# Lattice parameter c and minimum optical phonon frequency of crystals of space group I-42m that contain sulfur

Values of lattice parameter c and minimum optical phonon frequency are given for 8 crystals of space group I-42m that contain sulfur. All were obtained from PBEsol calculations performed with SIESTA.

| crystal | c (Å) | min. optical phonon at Γ (cm⁻¹) |
|---|---|---|
| CdAu2SiS4 | 11.085 | −33 |
| CdAg2SiS4 | 11.429 | 29 |
| ZnAg2SnS4 | 12.004 | 40 |
| GaTlCu2S4 | 10.664 | 53 |
| CdCu2SnS4 | 10.828 | 58 |
| ScGaCu2S4 | 10.331 | 60 |
| Li3PS4 | 9.855 | 81 |
| GaCu2BS4 | 10.325 | 95 |

The minimum optical phonon frequency is highest for GaCu2BS4, at 95 cm⁻¹, and lowest for CdAu2SiS4, at −33 cm⁻¹. Crystals with a higher minimum optical phonon frequency generally have a smaller lattice parameter c. ZnAg2SnS4 departs from this tendency: its minimum optical phonon frequency is higher than that of CdAu2SiS4 (40 cm⁻¹ against −33 cm⁻¹), yet its lattice parameter c is larger (12.004 Å against 11.085 Å). A negative entry in the phonon table represents an imaginary frequency, and the structure in this form is therefore not stable.